### Computed Debye temperature and density of crystals that contain copper

Calculated values of Debye temperature and density follow for 7 crystals that contain copper. Method: SevenNet-0+D3(BJ). Program: SevenNet. Some of these crystals exist only on paper. Calculations like these do not show which ones can be made.

| crystal | structure | elastic Debye temperature (K) | density (g/cm³) |
|---|---|---|---|
| AlInCu2O4 | C2/m | 412 | 5.773 |
| ScInCu2O4 | C2/m | 332 | 5.454 |
| ScGaCu2O4 | P-3m1 | 383 | 5.325 |
| ScGaCu2O4 | C2/m | 410 | 5.301 |
| CuBSeS | P-4 | 336 | 5.094 |
| CuInS2 | Ama2 | 219 | 4.841 |
| ScAlCu2O4 | C2/m | 499 | 4.810 |

The density ranges from 4.810 g/cm³ for ScAlCu2O4 to 5.773 g/cm³ for AlInCu2O4. Knowing the density of a crystal in this table does not help predict its Debye temperature. With 4.841 g/cm³ and 4.810 g/cm³, CuInS2 and ScAlCu2O4 match in density. In Debye temperature they differ, at 219 K and 499 K.